Computed band gap, effective hole mass, volume per atom and density of crystals of four elements

All 6 crystals of four elements in the table were run through the unnamed code with PBEsol to obtain their band gap, effective hole mass, volume per atom and density.

| crystal | structure | band gap (eV) | hole mass (mₑ) | volume per atom (Å³) | density (g/cm³) |
|---|---|---|---|---|---|
| MgPb3Te2Se2 | R3m | 0.42 | 0.145 | 28.88 | 7.613 |
| AlGa4As2P3 | R3m | 1.10 | 0.173 | 21.17 | 4.304 |
| ZrMnIrSi | F-43m | 0.56 | 0.356 | 14.07 | 10.813 |
| Mg2Be2TeSe3 | R3m | 0.92 | 0.415 | 22.74 | 3.935 |
| LaTaSn2O6 | Pmm2 | 0.99 | 0.666 | 16.60 | 6.536 |
| Li2HgSiSe4 | Aem2 | 1.69 | 0.893 | 23.91 | 4.849 |

There is a general tendency for a larger band gap to come with a larger effective hole mass. Not every pair follows the tendency. The band gap of AlGa4As2P3 is larger than that of Mg2Be2TeSe3 (1.10 eV versus 0.92 eV), while its effective hole mass of 0.173 mₑ is smaller than the 0.415 mₑ of Mg2Be2TeSe3. The largest band gap in the table belongs to Li2HgSiSe4 (1.69 eV), the smallest band gap to MgPb3Te2Se2 (0.42 eV).